## Crystals that contain oxygen: band gap, effective electron mass, formation energy and volume per atom

The table lists the band gap, effective electron mass, formation energy and volume per atom of 11 crystals that contain oxygen, all calculated with LDA in SIESTA 5.4.2.

```
crystal             band gap (eV)  electron mass (mₑ)  formation energy (eV/atom)  volume per atom (Å³)
TaNbSbAsO10 (Amm2)           2.43               0.968                       -2.12                  15.3
Li3PO4 (Pnma)                6.00               0.638                       -2.68                   9.5
SiGeO4 (F-43m)               4.20               0.623                       -2.21                  18.9
SrHfO3 (I4/mcm)              4.08               0.610                       -3.97                  13.1
Sr2HfSnO6 (C2/m)             4.07               0.484                       -3.35                  13.1
MgSn3O4 (Pmm2)               0.43               0.393                       -1.77                  16.9
Ba2BiSbO6 (R-3)              1.72               0.362                       -2.39                  15.4
BSbO4 (I4_1/amd)             1.13               0.260                       -2.01                   9.2
ZnSnO2 (I4mm)                1.25               0.238                       -1.54                  15.7
Ca2In2O5 (C2/c)              1.04               0.210                       -2.46                  13.2
MgGa2In2CdO8 (Cm)            1.38               0.206                       -2.10                  12.1
```

On the whole, the effective electron mass is larger where the band gap is larger. A departure from this is found for MgGa2In2CdO8 and MgSn3O4. Although the band gap of MgGa2In2CdO8 is larger (1.38 eV versus 0.43 eV), its effective electron mass is smaller (0.206 mₑ versus 0.393 mₑ). No crystal in the table exceeds Li3PO4 in band gap (6.00 eV), and none falls below MgSn3O4 (0.43 eV). With LDA, calculated band gaps generally fall short of those found by measurement. The volumes from LDA are typically a little too small, and the densities therefore a little too large.